This page gathers densities of states near the Fermi level for 16 crystals that contain cobalt. None of these numbers are measured. They come from BLYP calculations run in SIESTA. The geometries come from an earlier relaxation with PBEsol. We list the mean atomic mass for reference. It is obtained from the formula alone.

| crystal | DOS within 0.2 eV of the Fermi level (states/eV per atom) | mean atomic mass (u) |
|---|---|---|
| Co2NiRu (Cm) | 1.444 | 69.41 |
| Fe2CoNi (P4/mmm) | 1.171 | 57.33 |
| TiNbCo6 (P-6m2) | 1.087 | 61.80 |
| FeCo (P4/mmm) | 1.050 | 57.39 |
| Al3Co4 (I4/mmm) | 1.020 | 45.24 |
| Fe2CoPt (Pmmm) | 1.013 | 91.43 |
| NbVCo3Cu3 (P-4m2) | 0.990 | 63.91 |
| Co2AsI (P-6m2) | 0.819 | 79.92 |
| HfCoW (Fmmm) | 0.803 | 140.42 |
| NbFeCo3Cu3 (P-4m2) | 0.593 | 64.52 |
| Al2CoNi (Pmma) | 0.543 | 42.90 |
| BaFeCoAs2 (I-4m2) | 0.535 | 80.39 |
| CoRuSi4 (P4/mmm) | 0.421 | 45.39 |
| CoIrSi4 (P4/mmm) | 0.338 | 60.58 |
| Al5CoRh4 (P4/m) | 0.305 | 60.55 |
| CoPdSi4 (P4/mmm) | 0.211 | 46.28 |

Among these crystals, Co2NiRu has the highest density of states near the Fermi level (1.444 states/eV per atom) and CoPdSi4 the lowest (0.211 states/eV per atom). We do not see any clear link between mean atomic mass and density of states near the Fermi level for these crystals. Al3Co4 and CoRuSi4 have nearly the same mean atomic mass (45.24 u and 45.39 u), but their density of states near the Fermi level differs clearly: 1.020 states/eV per atom against 0.421 states/eV per atom. Taking only the 3 crystals that contain silicon, the mean density of states near the Fermi level comes to 0.323 states/eV per atom. The rest of the table gives 0.875 states/eV per atom.